Band gaps of crystals that contain aluminium

This table holds calculated band gaps for 12 crystals that contain aluminium. The method is LDA, and the program is GPAW with local orbitals. Before these calculations, the structures had been relaxed with r2SCAN. Unlike the other columns, the mean atomic mass is taken from the formula alone.

\begin{tabular}{lrr}
\hline
crystal & mean atomic mass (u) & band gap (eV) \\
\hline
Al2GaIn5Sb2P6 (Fmm2) & 70 & 0.21 \\
AlGa2Sb2As (Imm2) & 81 & 0.38 \\
AlIn3SbP3 (Pmm2) & 73 & 0.16 \\
AlGa2B3N6 (Cm) & 24 & 3.01 \\
Sc3Al2InN6 (Amm2) & 32 & 1.40 \\
CaAlSbS (R3m) & 55 & 1.35 \\
AlIn3Te4 (Cmcm) & 110 & 0.26 \\
AlGa3SbP3 (Pmm2) & 56 & 0.66 \\
AlGa2In5Te8 (C2) & 110 & 0.00 \\
Al4Cu4TeSe3S4 (P1) & 53 & 1.12 \\
GaAl3N4 (P3m1) & 26 & 3.47 \\
Al2Pd (antifluorite) & 53 & 0.00 \\
\hline
\end{tabular}

Crystals with a larger band gap mostly have a lower mean atomic mass. Compare AlGa2Sb2As and Al2Pd. The band gap of AlGa2Sb2As is larger, 0.38 eV against 0.00 eV, but its mean atomic mass is higher: 81 u against 53 u. The 3 crystals that contain nitrogen have a mean band gap of 2.63 eV. The others average 0.46 eV.